Calculated volume per atom, bulk modulus and Young's modulus of crystals that contain vanadium

This table holds calculated volume per atom, bulk modulus and Young's modulus for 14 crystals that contain vanadium. The method is PBEsol, and the program is VASP.

```
crystal,structure,volume per atom (Å³),bulk modulus (GPa),Young's modulus (GPa)
TiV2CN2,P-6m2,9.0,301.79,489
HfV3C4,Pm-3m,9.7,294.16,495
Ta2VC3,Immm,10.3,330.53,531
TiVC2,P-4m2,11.9,197.63,168
VFeP,half-Heusler,12.3,235.23,306
V3As,Pm-3n,12.8,212.95,296
Ta2NbVC2,P3m1,13.0,250.70,316
HfVMn2,Heusler,13.2,201.52,202
VNiSi,half-Heusler,13.3,183.85,209
V3W,Fm-3m,13.6,228.05,159
LaVBN,P4/nmm,13.8,154.26,177
VZnO3,Cmcm,13.9,130.73,78
V2O3,R-3m,18.1,82.98,67
Li3VTe3S,R3m,30.5,9.61,10
```

By and large, the crystals with the larger volume per atom are those with the lower bulk modulus. Ta2NbVC2 and TiVC2 break the pattern. The volume per atom of Ta2NbVC2 is larger (13.0 Å³ against 11.9 Å³), but its bulk modulus is higher (250.70 GPa against 197.63 GPa). The tendency also fails for V3W and HfVMn2. Although the volume per atom of V3W is larger (13.6 Å³ against 13.2 Å³), its bulk modulus is higher (228.05 GPa against 201.52 GPa). Mean volume per atom: 10.8 Å³ for the 5 crystals that contain carbon, 15.7 Å³ for the rest.